### Density of states near the Fermi level and work function of films that contain niobium

The table contains 8 films that contain niobium. For each crystal it shows the density of states near the Fermi level and work function, calculated with HSE06 in the unnamed code. All structures had first been relaxed with PBEsol. The properties were then calculated with another method.

```
crystal,crystal structure,film,DOS within 0.2 eV of the Fermi level (states/eV per atom),work function (eV)
Nb2Te3(010),C2/m,7.3 Å,0.29,4.684
NbW8(100),–,"10 Å, W at the surface",0.46,4.332
Ta2Nb3Rh5(101),–,"11 Å, Ta at the surface",0.47,4.541
NbRh(101),–,"11 Å, Nb at the surface",0.51,4.311
Zr2Nb3Rh5(101),–,"11 Å, Zr at the surface",0.63,4.116
TaNbIr2(101),–,"9 Å, Ta at the surface",0.63,4.788
Ta3NbW(100),–,"7 Å, Nb at the surface",0.70,3.970
Ta5Nb3Pd(100),–,"10 Å, Nb at the surface",0.72,3.530
```

In general, the work function is smaller where the density of states near the Fermi level is higher, although there are exceptions. TaNbIr2(101) and NbW8(100) do not follow this tendency. TaNbIr2(101) has the higher density of states near the Fermi level (0.63 states/eV per atom against 0.46 states/eV per atom), but its work function is larger (4.788 eV against 4.332 eV). Of all crystals in the table, Ta5Nb3Pd(100) has the highest density of states near the Fermi level and Nb2Te3(010) the lowest. For the 4 crystals that contain tantalum, the mean density of states near the Fermi level is 0.63 states/eV per atom, compared with 0.47 states/eV per atom for the others.